## Computed minimum direct gaps of crystals that contain gallium

Using SIESTA 5.4.2 with PBEsol, we calculated the minimum direct gaps of 12 crystals that contain gallium. Here are the numbers. The mean atomic mass column is derived from the formula alone and is not part of the computed results.

```
crystal,structure,minimum direct gap (eV),mean atomic mass (u)
Al3Ga5N8,P1,2.8,33.9
Ga3AsP2,Imm2,1.5,57.7
AlGa5P6,P3m1,1.7,46.8
Al2GaInN4,I-4,2.2,36.8
VGaC2,P6_3mc,0.8,36.2
NbGaO4,C2/m,3.8,37.8
Sc3Ga2N5,I4/mmm,0.3,34.4
Y2AlGaN4,Cm,1.4,41.3
GaPb2SbO6,P4/mmm,0.5,70.2
GaC2N,P222_1,0.6,26.9
ZnGa2S4,spinel,1.5,47.6
Cs2NaGaCl6,P4/mmm,0.9,57.1
```

For the minimum direct gap, the range runs from 0.3 eV for Sc3Ga2N5 up to 3.8 eV for NbGaO4. The minimum direct gap does not follow the mean atomic mass in any obvious way here.